Point defects in crystals that contain nitrogen: calculated gap between filled and empty levels and maximum atomic spin moment

For 9 point defects in crystals that contain nitrogen, we calculated the gap between filled and empty levels and maximum atomic spin moment with PBEsol, using VASP. The results are given below.

\begin{tabular}{lrrrr}
\hline
crystal & crystal structure & defect & gap between filled and empty levels (eV) & max. spin moment of an atom (μB) \\
\hline
Zn3SiGe2N6 & C2/m & Zn vacancy (site 2 of 2), cell of 35 atoms & 0.000 & 0.001 \\
MgSiN2 & Pna2\_1 & Mg vacancy, cell of 31 atoms & 0.000 & 0.279 \\
Al7GaN8 & Pm & 6.25\% C & 0.000 & 0.280 \\
Si2GeN4 & I-42d & Ge vacancy, cell of 27 atoms & 0.000 & 0.430 \\
NaNO3 & R-3c & 12.5\% Si & 0.028 & 0.199 \\
LiCSN & P6\_3mc & 25\% O & 0.549 & 0.293 \\
Na3NO3 & I4cm & 8.33\% F & 0.615 & 0.461 \\
CN & Pnnm & Se-doped, cell of 64 atoms & 0.689 & 0.346 \\
AlGa5N6 & R3 & 10\% Fe & 0.752 & 3.727 \\
\hline
\end{tabular}

The maximum atomic spin moment mostly increases together with the gap between filled and empty levels. Compared with the Ge vacancy in Si2GeN4, NaNO3 with 12.5% Si has a larger gap between filled and empty levels (0.028 eV against 0.000 eV) but a smaller maximum atomic spin moment (0.199 μB against 0.430 μB), contrary to the trend.